The table below lists the density of states near the Fermi level and density of 18 crystals of space group P4/mmm. All values were calculated with PBE+D3(BJ) in VASP.

```
crystal    DOS within 0.2 eV of the Fermi level (states/eV per atom)  density (g/cm³)
VWSe2N2                                                        0.669              8.3
Tl2BiSb                                                        0.460             10.4
AuSe3                                                          0.441              8.4
AgSe3                                                          0.435              6.7
AlTlAs2                                                        0.391              7.4
AgSn                                                           0.374              8.9
GaCuS2                                                         0.373              5.3
InAg                                                           0.336              9.2
CuScO2                                                         0.292              5.6
LiIn                                                           0.281              5.5
Ga2Cu                                                          0.265              7.4
AlInO2                                                         0.245              5.1
ZnCdSn2O4                                                      0.185              7.0
MgCuO2                                                         0.178              5.0
MnPbF6                                                         0.174              4.2
HgPbF6                                                         0.134              5.0
ZnCdO2                                                         0.082              7.1
Na5PF2                                                         0.062              1.9
```

The density of states near the Fermi level spans from 0.062 states/eV per atom for Na5PF2 to 0.669 states/eV per atom for VWSe2N2. As a rule, where the density of states near the Fermi level is higher, the density is higher too.

The density of states near the Fermi level of GaCuS2 is higher than that of ZnCdO2, 0.373 states/eV per atom compared with 0.082 states/eV per atom, and still its density is lower: 5.3 g/cm³ for GaCuS2, 7.1 g/cm³ for ZnCdO2. The tendency is broken by AgSe3 and InAg as well. Here the higher density of states near the Fermi level belongs to AgSe3, 0.435 states/eV per atom as opposed to 0.336 states/eV per atom, whereas the density is lower for AgSe3 (6.7 g/cm³) than for InAg (9.2 g/cm³). If only the 3 crystals that contain selenium are taken, the mean density of states near the Fermi level is 0.515 states/eV per atom. For the crystals that remain it is 0.255 states/eV per atom.